Calculated minimum direct gap and effective hole mass of crystals of three elements

This table gives calculated values of the minimum direct gap and effective hole mass for 7 crystals of three elements. The calculations used LDA as implemented in SIESTA. All structures used here had previously been relaxed with r2SCAN+D3(BJ). The mean atomic mass requires no calculation beyond the formula, so it is not a computed result.

| crystal | mean atomic mass (u) | minimum direct gap (eV) | hole mass (mₑ) |
|---|---|---|---|
| In6Se5S (Cm) | 92.99 | 0.310 | 0.114 |
| ZrHf4Se10 (C2/m) | 106.33 | 0.447 | 0.488 |
| PtSn2S6 (C2/m) | 69.43 | 1.421 | 0.620 |
| SbSeI (Pnma) | 109.21 | 1.316 | 0.731 |
| ZrHf4S10 (C2/m) | 75.05 | 0.844 | 0.740 |
| Sb4Se3S3 (Pm) | 82.01 | 0.922 | 0.980 |
| ZnSn3O4 (I4mm) | 60.69 | 1.940 | 1.022 |

The largest effective hole mass in the table belongs to ZnSn3O4 (1.022 mₑ), the smallest to In6Se5S (0.114 mₑ). Crystals with a larger minimum direct gap tend to have a larger effective hole mass as well. The trend does not hold everywhere. Compared with ZrHf4S10, PtSn2S6 has a larger minimum direct gap (1.421 eV against 0.844 eV), but its effective hole mass is smaller (0.620 mₑ against 0.740 mₑ).